The following 14 crystals of space group F-43m were calculated with PBE in VASP 6.6.1. The table gives their volume per atom, density and effective electron mass.

```
crystal,volume per atom (Å³),density (g/cm³),electron mass (mₑ)
LaTiAlSnO6,11.6,6.107,1.50
LaMgTlMoO6,12.9,7.224,0.98
CaZrTiPbO6,13.2,6.057,0.68
BaCaZrTiO6,13.5,5.086,0.63
MgMnRh4O8,11.5,6.360,0.61
KAgSiF6,16.3,3.266,0.61
CaNbCrPbO6,12.4,6.539,0.59
K2ZrZnO4,22.5,2.753,0.51
K2ZrZnS4,38.5,1.957,0.50
SrMgTaAlO6,11.6,5.930,0.37
K2MgPbO4,23.6,3.281,0.35
Mg4SiSnO8,10.7,4.120,0.33
CsRbCaZnBr6,34.0,3.920,0.32
Al5AgSe8,22.4,4.621,0.09
```

In general, a higher density goes with a smaller volume per atom in this table. The tendency does not hold for LaMgTlMoO6 and Mg4SiSnO8. Although LaMgTlMoO6 has a higher density (7.224 g/cm³ against 4.120 g/cm³), its volume per atom is larger (12.9 Å³ against 10.7 Å³). Although the atoms of LaMgTlMoO6 take up more room than those of Mg4SiSnO8, they are heavier on average, at 56.0 u against 26.6 u. This is why LaMgTlMoO6 has the higher density. Whether each of these crystals can actually be made is not shown by such calculations, and some exist only on paper.